Here are 18 crystals of four elements together with their mean nearest-neighbour distance, minimum direct gap and density. These values are calculated, not measured: the method is PBE, and the program is VASP. One column is different: the mean atomic mass is simply taken from the formula of each crystal.

```
crystal	structure	mean nearest-neighbour distance (Å)	mean atomic mass (u)	minimum direct gap (eV)	density (g/cm³)
CdSn4Se4S	Imm2	2.766	93.52	0.32	5.58
Zn2CdHg2S5	Imm2	2.440	80.47	0.55	5.60
MgZn3CdTe5	R3m	2.710	97.09	0.83	5.06
Li4PbSe2I2	P4/mmm	2.700	71.86	0.87	4.22
RbK3Te4Se	R3m	3.092	88.01	0.98	3.33
Si4GePbN8	R3m	1.894	36.02	0.98	6.03
ZnIn4CdO8	F-43m	2.158	54.65	1.04	6.52
GaInSn2O6	R3	2.095	51.80	1.49	6.55
MgPbC2N4	C2/m	1.530	38.94	1.59	4.55
Sn2Pb4Sb2O13	Imm2	2.097	72.27	1.76	8.19
Sc2AlInN4	C2/m	2.176	35.97	1.83	5.34
MgCdSn2S4	Amm2	2.553	62.80	1.87	3.56
Mg2ZrHfO6	I4/m	2.110	41.43	2.04	5.48
Ba2TaAsO6	Fm-3m	2.213	62.65	2.37	7.13
ScAl2Ga3N6	Cm	1.939	32.68	2.66	4.58
Sr2HfTiO6	I4/m	2.123	49.76	2.67	6.33
RbScSiO4	P6_3	1.895	31.79	4.33	2.91
LuYAl2O6	Pmma	1.965	41.38	4.51	6.71
```

Of all the crystals listed, LuYAl2O6 has the largest minimum direct gap, 4.51 eV, while CdSn4Se4S has the smallest, 0.32 eV. As a rule, a larger minimum direct gap tends to come with a lower mean atomic mass in this table, though not in every case. A departure from this is found for Ba2TaAsO6 and Si4GePbN8. Although the minimum direct gap of Ba2TaAsO6 is larger (2.37 eV versus 0.98 eV), its mean atomic mass is higher (62.65 u versus 36.02 u). The same kind of exception turns up again for Sr2HfTiO6 and Sc2AlInN4. Here Sr2HfTiO6 has the larger minimum direct gap, 2.67 eV against 1.83 eV for Sc2AlInN4, yet its mean atomic mass of 49.76 u is higher than the 35.97 u found for Sc2AlInN4. Among the crystals, 3 contain aluminium. Their minimum direct gap averages 3.00 eV, and that of the other crystals averages 1.58 eV.